# Crystals that contain magnesium: Drude plasma energy and elastic constant C44

The Drude plasma energy and elastic constant C44 shown here for 8 crystals that contain magnesium are calculated values. VASP was used, with PBEsol as the method.

| crystal | structure | Drude plasma energy (eV) | C44 (GPa) |
|---|---|---|---|
| MgCo3C | Pm-3m | 2.9 | 102.7 |
| Y3Mg2Zn | P-3m1 | 3.0 | 21.5 |
| MgNi3C | Pm-3m | 3.4 | 40.9 |
| LaMg | CsCl type | 3.8 | 39.2 |
| BaMgGa3 | I-4m2 | 4.0 | 45.6 |
| SrMg2ZnIn | I4mm | 6.0 | 27.4 |
| MgCuSn | half-Heusler | 7.0 | 39.7 |
| MgInAg2 | Heusler | 7.6 | 57.0 |

When the elastic constant C44 and the Drude plasma energy are compared across the table, no consistent relation is found. The elastic constant C44 of LaMg, 39.2 GPa, is close to that of MgCuSn, 39.7 GPa. The Drude plasma energy, however, is 3.8 eV for LaMg and 7.0 eV for MgCuSn.